For each of 16 crystals of space group Cm that contain selenium, the table records the formation energy, volume per atom and density as calculated with PBEsol in GPAW 26.7.0.

| crystal | formation energy (eV/atom) | volume per atom (Å³) | density (g/cm³) |
|---|---|---|---|
| MgCd2HgSe4 | −0.64 | 27.799 | 5.7 |
| GeSnSb4Se8 | −0.21 | 26.864 | 5.8 |
| LiSbSe2 | −0.63 | 23.024 | 5.2 |
| InSb3Te4Se2 | −0.20 | 29.452 | 6.5 |
| Na2MgSnSe3S | −0.86 | 28.569 | 3.3 |
| Zn5Te4Se | −0.45 | 26.586 | 5.7 |
| CsKSe3 | −0.80 | 32.782 | 4.1 |
| ZrSnSe2S2 | −0.87 | 24.519 | 4.9 |
| Cu2HgSnSe3S | −0.29 | 23.391 | 6.3 |
| Pb4TeSe2S | −0.48 | 28.721 | 8.3 |
| AlGaSe3 | −0.62 | 22.125 | 5.0 |
| Bi3SbTe3Se3 | −0.25 | 30.212 | 7.5 |
| ZrTa2PbSe8 | −0.61 | 27.907 | 6.4 |
| Sn2SeS | −0.47 | 24.618 | 5.9 |
| Zn2BeHg3Se6 | −0.40 | 24.564 | 6.8 |
| ZnCd4SeS4 | −0.65 | 24.026 | 5.0 |

There is a general tendency for the formation energy to be higher in crystals with a higher density. Compared with GeSnSb4Se8, Pb4TeSe2S has the higher density (8.3 g/cm³ against 5.8 g/cm³) and yet the lower formation energy (−0.48 eV/atom against −0.21 eV/atom). The densities of MgCd2HgSe4 and GeSnSb4Se8, 5.7 g/cm³ and 5.8 g/cm³, are nearly equal, whereas their formation energies, −0.64 eV/atom and −0.21 eV/atom, are distinctly apart.